For 10 crystals of space group P4/mmm that contain sulfur we compute the density, density of states near the Fermi level and lattice parameter a with AM05 in SIESTA. The table gives the values.

| crystal | density (g/cm³) | DOS within 0.2 eV of the Fermi level (states/eV per atom) | a (Å) |
|---|---|---|---|
| ScP2S4I | 3.1 | 0.3 | 4.398 |
| Mg3Cu2P2S | 3.8 | 0.4 | 3.750 |
| In2TeS | 6.1 | 0.4 | 4.208 |
| Ga2TeS | 5.7 | 0.3 | 3.938 |
| Mg3Ag2P2S | 4.4 | 0.4 | 3.894 |
| Al2TeS | 4.2 | 0.3 | 3.909 |
| Pt2SeS | 12.4 | 0.5 | 3.622 |
| LaTiSO2 | 5.6 | 0.4 | 3.964 |
| Na2Mg3P2S | 2.3 | 0.2 | 3.875 |
| LiInS | 3.9 | 0.3 | 3.539 |

Pt2SeS has the highest density in the table (12.4 g/cm³), and Na2Mg3P2S has the lowest density (2.3 g/cm³). In most cases a higher density of states near the Fermi level comes with a higher density. A case that does not fit is the comparison of Mg3Cu2P2S (density of states near the Fermi level 0.4 states/eV per atom, density 3.8 g/cm³) with Ga2TeS (density of states near the Fermi level 0.3 states/eV per atom, density 5.7 g/cm³), where the higher density of states near the Fermi level is accompanied by a lower density. Along the series Al2TeS 4.2 g/cm³, Ga2TeS 5.7 g/cm³, In2TeS 6.1 g/cm³, where only one element moves down its group, the density rises at each step. For the 4 crystals that contain phosphorus, the mean density is 3.4 g/cm³, compared with 6.3 g/cm³ for the rest.